Minimum optical phonon frequency and mean nearest-neighbour distance for a set of crystals that contain tellurium

The table below lists the calculated minimum optical phonon frequency and mean nearest-neighbour distance of 12 crystals that contain tellurium, obtained with MACE-MPA-0 in MACE. Unlike the other columns, the mean atomic mass comes from the chemical formula, not from the calculations.

| crystal | structure | mean atomic mass (u) | min. optical phonon at Γ (cm⁻¹) | mean nearest-neighbour distance (Å) |
|---|---|---|---|---|
| Sn3Te2S | I4/mmm | 107.23 | -111.31 | 2.9994 |
| TaTeO | Cmmm | 108.18 | -116.52 | 2.3135 |
| SnPb2TeSe2 | Immm | 136.44 | -35.93 | 3.0988 |
| GeTeSe4 | Cmmm | 86.02 | -74.92 | 2.6596 |
| Ge4SnTe5 | I4/mmm | 104.72 | -74.37 | 2.9868 |
| RhTe | NiAs type | 115.25 | 56.40 | 2.7566 |
| Pb5Te2SeS2 | I4mm | 143.43 | -81.02 | 2.9704 |
| Ga2TeS | R-3m | 74.78 | -50.42 | 2.7831 |
| Li3TlTe3 | Pm-3m | 86.86 | 17.22 | 3.0326 |
| CsLiTe2 | P6_3/mmc | 98.76 | -27.61 | 3.1568 |
| Ge2SnTe2Se | Imm2 | 99.69 | -88.60 | 2.8269 |
| CdAu2GeTe4 | Amm2 | 136.17 | 12.08 | 2.7462 |

Comparing minimum optical phonon frequency with mean nearest-neighbour distance row by row, no consistent pattern appears. The minimum optical phonon frequency ranges from -116.52 cm⁻¹ for TaTeO up to 56.40 cm⁻¹ for RhTe. Look at the sign of each phonon frequency in the table. A negative sign indicates an imaginary frequency, and this means the structure is unstable in the present form.